Below are the change in volume per atom and substitution energy of 11 tungsten-doped crystals. Each value was computed with r2SCAN in VASP 6.6.1.

| crystal | crystal structure | defect | change in volume (%) | substitution energy (eV) |
|---|---|---|---|---|
| PbS | rock salt | W-doped, cell of 32 atoms | −2.2 | 3.4 |
| ZrHfCN | R3m | W-doped, cell of 28 atoms | −1.4 | 3.1 |
| TaNb3As2P2 | Cm | W-doped, cell of 24 atoms | −1.0 | 1.5 |
| NbCr2 | cubic Laves | W-doped, cell of 24 atoms | −0.9 | 0.5 |
| TaNbC | P3m1 | W-doped, cell of 27 atoms | −0.8 | 0.8 |
| HfTaC2 | R-3m | W-doped, cell of 28 atoms | −0.6 | 1.7 |
| GaMo2C | P6_3/mmc | W-doped, cell of 32 atoms | 0.0 | 0.4 |
| TiMoN2 | P6_3/mmc | W-doped, cell of 32 atoms | 0.1 | 0.1 |
| LiMoC2 | R-3m | W-doped, cell of 28 atoms | 0.1 | −0.2 |
| Re2MoSe4 | P1 | W-doped, cell of 28 atoms | 0.4 | 0.2 |
| CoSi2 | fluorite | W-doped, cell of 24 atoms | 2.2 | 1.0 |

Crystals with a higher substitution energy tend to have a smaller change in volume per atom. W-doped CoSi2 and W-doped GaMo2C run against this tendency. Although the substitution energy of W-doped CoSi2 is higher, 1.0 eV as against 0.4 eV, its change in volume per atom (2.2 %) is larger than that of W-doped GaMo2C (0.0 %). The change in volume per atom ranges from −2.2 % for W-doped PbS to 2.2 % for W-doped CoSi2. Energies of the defects refer to the neutral state and to exchange of atoms with the pure elements.